A survey of crystals that contain lutetium by calculated elastic constant C12, transverse speed of sound and volume per atom

Calculations with MACE-MPA-0 in MACE supply the elastic constant C12, transverse speed of sound and volume per atom of the 17 crystals that contain lutetium gathered in the following table. Whether every one of these crystals can be made is not something these calculations reveal, and some exist only on paper.

\begin{tabular}{lrrr}
\hline
crystal & C12 (GPa) & transverse speed of sound (km/s) & volume per atom (Å³) \\
\hline
LuAl3O6 (R3) & 161.2 & 4.11 & 9.8 \\
LuAl2BiO6 (P4/mmm) & 127.7 & 3.70 & 10.4 \\
LuGaO3 (cubic perovskite) & 126.5 & 3.20 & 11.0 \\
LuScO3 (P-3m1) & 150.8 & 2.28 & 11.9 \\
LuGa2InO6 (P-3m1) & 125.5 & 3.19 & 12.0 \\
LuGaO3 (R3) & 114.5 & 2.82 & 12.1 \\
LuScAs2O8 (I-4m2) & 51.6 & 3.44 & 12.5 \\
GdLuO3 (P-3m1) & 155.3 & 2.08 & 13.5 \\
LuBiO3 (P3m1) & 151.9 & 1.44 & 14.1 \\
LuIn2BiO6 (P-3m1) & 124.5 & 2.54 & 14.8 \\
Lu2PN (P4/mmm) & 110.4 & 3.10 & 17.6 \\
LuAl5 (P6/mmm) & 66.8 & 2.32 & 18.9 \\
LuGaGe (P-6m2) & 67.3 & 1.90 & 19.6 \\
LuMgHg2 (Heusler) & 47.5 & 1.50 & 22.3 \\
Lu3YZr4Hf8 (P-6m2) & 64.7 & 1.97 & 24.2 \\
LuHg (CsCl type) & 58.0 & 1.52 & 24.2 \\
LuMg (CsCl type) & 39.6 & 1.91 & 26.0 \\
\hline
\end{tabular}

At the top of the range in elastic constant C12 stands LuAl3O6 with 161.2 GPa, while LuMg, with 39.6 GPa, sits at the bottom. As a rule, the volume per atom tends to be smaller where the elastic constant C12 is higher. One exception is GdLuO3: its elastic constant C12 is higher than that of LuGaO3 (cubic perovskite) (155.3 GPa against 126.5 GPa), yet its volume per atom, 13.5 Å³, is larger than that of LuGaO3 (cubic perovskite), 11.0 Å³. For the 10 crystals that contain oxygen, the elastic constant C12 averages 128.9 GPa, whereas the other crystals average 64.9 GPa.